Here you find 9 films with (001) faces with their mean nearest-neighbour distance and surface energy, each calculated with MACE-MPA-0+D3(BJ) in MACE.

```
crystal	crystal structure	film	mean nearest-neighbour distance (Å)	surface energy (J/m²)
SiO2(001)	P4_12_12	10.6 Å	1.603	2.09
MgSiO3(001)	C2/c	7.4 Å	1.701	1.47
GeO2(001)	P4_12_12	14.4 Å	1.743	1.50
TaInO4(001)	P2/c	5.2 Å	1.930	1.38
ZrO2(001)	P2_1/c	7.8 Å	2.016	1.41
LaScO3(001)	Pnma	11.3 Å	2.124	1.48
AgP2(001)	P2_1/c	3.6 Å	2.249	1.01
AgCl(001)	rock salt	13.6 Å	2.749	0.37
SrTe(001)	rock salt	13.4 Å	3.274	0.48
```

As the mean nearest-neighbour distance rises, the surface energy tends to fall. LaScO3(001) does not fit this tendency: its mean nearest-neighbour distance is larger than that of TaInO4(001) (2.124 Å against 1.930 Å), yet its surface energy is higher, 1.48 J/m² against 1.38 J/m². The 6 crystals that contain oxygen have a mean surface energy of 1.55 J/m². The others average 0.62 J/m².